### Calculated mean nearest-neighbour distance, minimum optical phonon frequency and formation energy of crystals of space group I-42m that contain oxygen

The mean nearest-neighbour distance, minimum optical phonon frequency and formation energy listed here for 13 crystals of space group I-42m that contain oxygen are calculated values (SevenNet-l3i5, SevenNet 0.13.0).

| crystal | mean nearest-neighbour distance (Å) | min. optical phonon at Γ (cm⁻¹) | formation energy (eV/atom) |
|---|---|---|---|
| CaTiAl2O6 | 1.94 | −287.4 | −2.84 |
| BaTiAl2O6 | 1.96 | −238.2 | −2.69 |
| YScAl2O6 | 1.96 | −231.3 | −3.17 |
| LaYGa2O6 | 2.07 | −178.4 | −2.63 |
| RbScRu2O6 | 2.08 | −173.9 | −1.47 |
| LaGa2BiO6 | 2.09 | −165.7 | −2.04 |
| YAl2BiO6 | 2.01 | −150.9 | −2.65 |
| Ag2AuAsO4 | 2.01 | −98.6 | −0.45 |
| SrZr2PbO6 | 2.23 | −96.8 | −2.83 |
| SrHf2PbO6 | 2.20 | −78.2 | −2.98 |
| BaSrZr2O6 | 2.25 | −63.5 | −3.23 |
| BaRu2PbO6 | 2.15 | −54.6 | −1.31 |
| Hf3TiO8 | 1.98 | 32.8 | −3.38 |

The table shows no clear relation between formation energy and minimum optical phonon frequency. No crystal in the table exceeds Ag2AuAsO4 in formation energy (−0.45 eV/atom), and none falls below Hf3TiO8 (−3.38 eV/atom). For CaTiAl2O6, the formation energy is −2.84 eV/atom and the minimum optical phonon frequency is −287.4 cm⁻¹. For SrZr2PbO6, they are −2.83 eV/atom and −96.8 cm⁻¹. The formation energies nearly agree, while the minimum optical phonon frequencies do not.

Read negative phonon frequencies in the table as imaginary ones. One of them is enough to show that this form of the structure is not stable. These results say nothing about whether every crystal listed can be made. Some have only been proposed on paper.